This table holds effective electron mass and band gap for 10 crystals of space group R3m. The values come from r2SCAN calculations in VASP. Geometries were relaxed with PBEsol in a preceding step.

| crystal | electron mass (mₑ) | band gap (eV) |
|---|---|---|
| Mg3AlInO6 | 0.442 | 2.15 |
| Al4GaP5 | 0.334 | 1.84 |
| AlInP2 | 0.333 | 1.68 |
| ScInN2 | 0.222 | 1.66 |
| InBN2 | 0.196 | 1.14 |
| Al4GaSb5 | 0.097 | 0.99 |
| Al3In4As4P3 | 0.095 | 0.98 |
| AlGaSbAs | 0.223 | 0.81 |
| MgHgTeSe | 0.081 | 0.71 |
| Zn2Ga2CdO6 | 0.208 | 0.70 |

The band gap is largest for Mg3AlInO6 (2.15 eV) and smallest for Zn2Ga2CdO6 (0.70 eV). Effective electron mass and band gap mostly rise together here.

AlGaSbAs runs against this: its effective electron mass is larger than that of InBN2 (0.223 mₑ against 0.196 mₑ), but its band gap is smaller (0.81 eV against 1.14 eV). For ScInN2 and AlGaSbAs, the effective electron mass is close (0.222 mₑ, 0.223 mₑ), while the band gap is not (1.66 eV, 0.81 eV).